# Distance to the site's neighbours and density of states near the Fermi level of point defects in crystals that contain aluminium

In this example we look at 8 point defects in crystals that contain aluminium. For each of them the table gives the distance to the site's neighbours and density of states near the Fermi level, all calculated with PBE using GPAW 26.7.0.

| crystal | crystal structure | defect | mean distance to neighbours (Å) | DOS within 0.4 eV of the Fermi level (states/eV per atom) |
|---|---|---|---|---|
| V3Al | Pm-3n | Ga-doped, cell of 32 atoms | 2.70 | 1.5 |
| Ta3Al5 | Pmmm | 20% Sn | 2.96 | 0.6 |
| Al | fcc | 3.7% Pb | 2.98 | 0.5 |
| AlGa5In2 | Fmmm | 20% Hg | 3.10 | 0.4 |
| Al5Cu2Ag5 | P3m1 | 20% Pb | 3.40 | 0.4 |
| Al2CuRh | P4/mmm | 25% Fe | 2.53 | 0.4 |
| Al3Ag | P4/mmm | 4.17% Si, −1% biaxial strain in the (001) plane | 2.85 | 0.3 |
| Al3Cu2 | P-3m1 | 5.56% Sn | 2.86 | 0.3 |

It is worth checking whether the density of states near the Fermi level and the distance to the site's neighbours are related, but in this table there is no clear connection between them.